**Volume per atom and density computed for crystals of space group P4/mmm**

For 15 crystals of space group P4/mmm, volume per atom and density were calculated with PET-OMAD-S using UPET 0.3.1 and are tabulated below. Mean atomic masses follow from the formulas, not from the calculations. Whether all of these crystals can be made does not follow from the calculations. Some are known only on paper.

| crystal | volume per atom (Å³) | density (g/cm³) | mean atomic mass (u) |
|---|---|---|---|
| LaPbTe2 | 33.27 | 7.5 | 150.3 |
| CsLaTi2O6 | 12.47 | 6.2 | 46.4 |
| Al2PtRh | 13.70 | 10.7 | 88.0 |
| SrCaZr2O6 | 13.90 | 4.9 | 40.6 |
| TiTaN2 | 9.93 | 10.7 | 64.2 |
| TaNbCo6 | 11.55 | 11.3 | 78.4 |
| AuRh | 15.13 | 16.5 | 149.9 |
| AlGa3 | 17.20 | 5.7 | 59.0 |
| Zr3TiN4 | 11.25 | 7.0 | 47.2 |
| TiZnPd2 | 14.58 | 9.3 | 81.5 |
| HfAl2PbO6 | 10.08 | 8.8 | 53.6 |
| TiTaRu2 | 14.79 | 12.1 | 107.7 |
| SrHf2SnO6 | 13.74 | 8.0 | 65.9 |
| Li2InSb | 19.72 | 5.3 | 62.6 |
| K2TaNbO6 | 12.67 | 5.9 | 44.8 |

Where the mean atomic mass is higher, the density is mostly higher as well. The trend does not hold for LaPbTe2 and TaNbCo6. LaPbTe2 has the higher mean atomic mass, 150.3 u against 78.4 u, but its density is lower, 7.5 g/cm³ against 11.3 g/cm³.

Although its atoms are heavier, LaPbTe2 is the less dense of the two. Its volume per atom, 33.27 Å³ against 11.55 Å³ for TaNbCo6, accounts for this. At 16.5 g/cm³, the density of AuRh is the highest density in the table. At 4.9 g/cm³, that of SrCaZr2O6 is the lowest density.